## Change in volume per atom and density of states near the Fermi level of point defects in crystals that contain copper

Listed here are 7 point defects in crystals that contain copper together with their change in volume per atom and density of states near the Fermi level. The calculations used PBE as implemented in VASP 6.6.1.

```
crystal     crystal structure                      defect  change in volume (%)  DOS within 0.4 eV of the Fermi level (states/eV per atom)
CuAu7                   Fm-3m                    14.3% Ni                 -5.53                                                      0.489
Cu3Pt2Ir                 P3m1                    12.5% Ga                 -0.48                                                      0.757
GaCuTe2                  R-3m  Co-doped, cell of 28 atoms                 -0.11                                                      0.521
Al2NiCu2Ag               P4mm  Li-doped, cell of 24 atoms                  0.69                                                      0.286
Sr2CuO4                I4/mmm   N-doped, cell of 35 atoms                  0.93                                                      0.484
CuRu3                   P-6m2                    11.1% Ag                  1.01                                                      0.792
Al3Cu2                   R-3m                    7.14% Au                  1.43                                                      0.323
```

At the top of the range in change in volume per atom stands Al3Cu2 with 7.14% Au with 1.43 %. At the bottom stands CuAu7 with 14.3% Ni with -5.53 %. No clear trend links change in volume per atom to density of states near the Fermi level in this set.